For 19 crystals that contain nitrogen, mean nearest-neighbour distance, formation energy and density were calculated with PBE in the unnamed code. The table sums up what came out. The mean atomic mass in the table is not a calculated result. It follows directly from the formula.

```json
[
  {"crystal": "HfN", "structure": "NiAs type", "mean nearest-neighbour distance (Å)": 2.277, "formation energy (eV/atom)": -1.63, "density (g/cm³)": 13.57, "mean atomic mass (u)": 96.2},
  {"crystal": "Ga2In2Sb3N", "structure": "R3m", "mean nearest-neighbour distance (Å)": 2.520, "formation energy (eV/atom)": 0.22, "density (g/cm³)": 5.43, "mean atomic mass (u)": 93.5},
  {"crystal": "HfMoCN", "structure": "P-3m1", "mean nearest-neighbour distance (Å)": 2.241, "formation energy (eV/atom)": -0.42, "density (g/cm³)": 10.84, "mean atomic mass (u)": 75.1},
  {"crystal": "HfNbCN", "structure": "R3m", "mean nearest-neighbour distance (Å)": 2.249, "formation energy (eV/atom)": -1.11, "density (g/cm³)": 10.64, "mean atomic mass (u)": 74.4},
  {"crystal": "Sr4Ga2PN", "structure": "Amm2", "mean nearest-neighbour distance (Å)": 2.800, "formation energy (eV/atom)": -0.49, "density (g/cm³)": 3.84, "mean atomic mass (u)": 66.9},
  {"crystal": "Ta2V2C3N", "structure": "Fmm2", "mean nearest-neighbour distance (Å)": 2.160, "formation energy (eV/atom)": -0.38, "density (g/cm³)": 10.31, "mean atomic mass (u)": 64.2},
  {"crystal": "AlWN2", "structure": "Cm", "mean nearest-neighbour distance (Å)": 2.050, "formation energy (eV/atom)": -0.47, "density (g/cm³)": 10.28, "mean atomic mass (u)": 59.7},
  {"crystal": "Ga6As3PN2", "structure": "P31m", "mean nearest-neighbour distance (Å)": 2.180, "formation energy (eV/atom)": -0.17, "density (g/cm³)": 5.18, "mean atomic mass (u)": 58.5},
  {"crystal": "YGaInN3", "structure": "Cc", "mean nearest-neighbour distance (Å)": 2.059, "formation energy (eV/atom)": -0.58, "density (g/cm³)": 5.80, "mean atomic mass (u)": 52.6},
  {"crystal": "ScAlGa2In4N8", "structure": "C2", "mean nearest-neighbour distance (Å)": 2.012, "formation energy (eV/atom)": -0.38, "density (g/cm³)": 5.82, "mean atomic mass (u)": 48.9},
  {"crystal": "TiNb2N3", "structure": "C2/m", "mean nearest-neighbour distance (Å)": 2.144, "formation energy (eV/atom)": -1.23, "density (g/cm³)": 7.34, "mean atomic mass (u)": 45.9},
  {"crystal": "Ga5InN6", "structure": "P3m1", "mean nearest-neighbour distance (Å)": 1.979, "formation energy (eV/atom)": -0.31, "density (g/cm³)": 6.09, "mean atomic mass (u)": 45.6},
  {"crystal": "Ga4PN3", "structure": "P3m1", "mean nearest-neighbour distance (Å)": 2.016, "formation energy (eV/atom)": -0.25, "density (g/cm³)": 5.30, "mean atomic mass (u)": 44.0},
  {"crystal": "ScAl2In3N6", "structure": "P31m", "mean nearest-neighbour distance (Å)": 1.999, "formation energy (eV/atom)": -0.60, "density (g/cm³)": 5.27, "mean atomic mass (u)": 44.0},
  {"crystal": "Sc3GaIn2N6", "structure": "R3", "mean nearest-neighbour distance (Å)": 2.064, "formation energy (eV/atom)": -0.84, "density (g/cm³)": 4.96, "mean atomic mass (u)": 43.2},
  {"crystal": "InBN2", "structure": "P3m1", "mean nearest-neighbour distance (Å)": 1.753, "formation energy (eV/atom)": 0.24, "density (g/cm³)": 5.95, "mean atomic mass (u)": 38.4},
  {"crystal": "Ti6NbN7", "structure": "R-3m", "mean nearest-neighbour distance (Å)": 2.129, "formation energy (eV/atom)": -1.61, "density (g/cm³)": 5.81, "mean atomic mass (u)": 34.2},
  {"crystal": "YAl3Ga2N6", "structure": "Cm", "mean nearest-neighbour distance (Å)": 1.945, "formation energy (eV/atom)": -0.97, "density (g/cm³)": 4.47, "mean atomic mass (u)": 32.8},
  {"crystal": "ScBN2", "structure": "Cm", "mean nearest-neighbour distance (Å)": 1.709, "formation energy (eV/atom)": -0.69, "density (g/cm³)": 3.34, "mean atomic mass (u)": 20.9}
]
```

The largest mean nearest-neighbour distance in the table belongs to Sr4Ga2PN, at 2.800 Å, and the smallest to ScBN2, at 1.709 Å. In most cases a larger mean nearest-neighbour distance goes along with a higher mean atomic mass. Ti6NbN7 and ScAlGa2In4N8 are a case where it does not hold. Ti6NbN7 has 2.129 Å for mean nearest-neighbour distance and ScAlGa2In4N8 has 2.012 Å, yet the mean atomic mass of Ti6NbN7 is lower, at 34.2 u against 48.9 u. The same kind of exception shows up for TiNb2N3 and AlWN2. Although TiNb2N3 has the larger mean nearest-neighbour distance of the two (2.144 Å vs. 2.050 Å), its mean atomic mass of 45.9 u is lower than the 59.7 u of AlWN2.